### Bulk modulus, Poisson's ratio and Young's modulus of crystals of space group R3

The table below lists the bulk modulus, Poisson's ratio and Young's modulus of 11 crystals of space group R3, all calculated with SevenNet-0+D3(BJ) in SevenNet.

```
crystal,bulk modulus (GPa),Poisson's ratio,Young's modulus (GPa)
In6BSb7,41.37,0.3878,28
Zn2SiSnO6,165.58,0.3859,113
ZnCdSiGeO6,160.98,0.3570,138
SrCa2Ga3Ge3H3,51.55,0.3509,46
MgZnSn2O6,151.51,0.3367,148
Al2GaInS6,88.66,0.3309,90
Sc3BiO6,144.60,0.3185,157
MgCdGe2O6,162.11,0.3176,177
AlGa2InO6,192.70,0.3174,211
ScAl2InO6,179.49,0.2832,233
Y2AlGaO6,147.88,0.2742,200
```

As a rule, the Poisson's ratio falls as the Young's modulus rises in this table. The tendency has exceptions, among them Zn2SiSnO6 and SrCa2Ga3Ge3H3. Although the Young's modulus of Zn2SiSnO6 is higher, at 113 GPa against 46 GPa, its Poisson's ratio is higher: 0.3859 against 0.3509.

ZnCdSiGeO6 and Al2GaInS6 break the pattern too: ZnCdSiGeO6 has the higher Young's modulus of the two (138 GPa against 90 GPa), yet its Poisson's ratio of 0.3570 is higher than the 0.3309 of Al2GaInS6. Looking at Poisson's ratio alone, In6BSb7 leads with 0.3878, and Y2AlGaO6 trails with 0.2742. Not every crystal listed here is guaranteed to be makeable. Calculations of this kind cannot settle that, and some exist only on paper.